The table below lists the maximum zone-centre phonon frequency without LO shift, elastic constant C33 and elastic constant C44 of 9 crystals of three elements. All values were calculated with MACE-MPA-0 in MACE.

| crystal | max. phonon at Γ, no LO shift (cm⁻¹) | C33 (GPa) | C44 (GPa) |
|---|---|---|---|
| Sc3PO7 (R3m) | 975.50 | 188.93 | 48.45 |
| Ca3GaN3 (P4/mmm) | 765.80 | 114.68 | 31.73 |
| YGaN2 (R-3m) | 541.24 | 275.18 | 48.46 |
| ScCoO3 (R-3c) | 519.52 | 161.69 | 32.95 |
| Be4CdAu3 (R3) | 392.23 | 190.43 | 50.66 |
| NbSn3S8 (R-3m) | 315.67 | 81.17 | 17.56 |
| AlCoCu (I4mm) | 283.99 | 184.86 | 112.68 |
| AlCu2Ir (P4/mmm) | 254.91 | 269.97 | 89.05 |
| Ga3InSb4 (R3m) | 196.40 | 90.75 | 19.79 |

I found that a higher elastic constant C44 usually went together with a higher elastic constant C33. This did not hold for AlCoCu and YGaN2. The elastic constant C44 of AlCoCu was higher, 112.68 GPa against 48.46 GPa, yet its elastic constant C33 was lower, 184.86 GPa against 275.18 GPa.